The following table gives the formation energy, band gap and lattice parameter a of 7 crystals of space group R3 that contain lead. The values are results of PBE calculations carried out in GPAW.

| crystal | formation energy (eV/atom) | band gap (eV) | a (Å) |
|---|---|---|---|
| Ru4SiPb3 | 0.3202 | 0.000 | 7.554 |
| Ru4Ge3Pb | −0.0055 | 0.000 | 6.998 |
| ZnPdPb2O6 | −0.8132 | 0.354 | 5.606 |
| ZnCuPb2O6 | −0.8327 | 0.000 | 5.486 |
| MgSn2PbO6 | −1.6904 | 1.798 | 5.547 |
| HfZn2PbO6 | −1.7917 | 1.485 | 5.414 |
| Al2SnPbO6 | −2.0230 | 1.296 | 5.314 |

Sorting the table by band gap shows the formation energy decreasing for the most part. The tendency fails for MgSn2PbO6 relative to Al2SnPbO6: the band gap is larger for MgSn2PbO6 (1.798 eV, as against 1.296 eV), whereas the formation energy is higher (−1.6904 eV/atom, as against −2.0230 eV/atom).

Calculations such as these leave open whether all of the crystals can be produced. Some exist only on paper.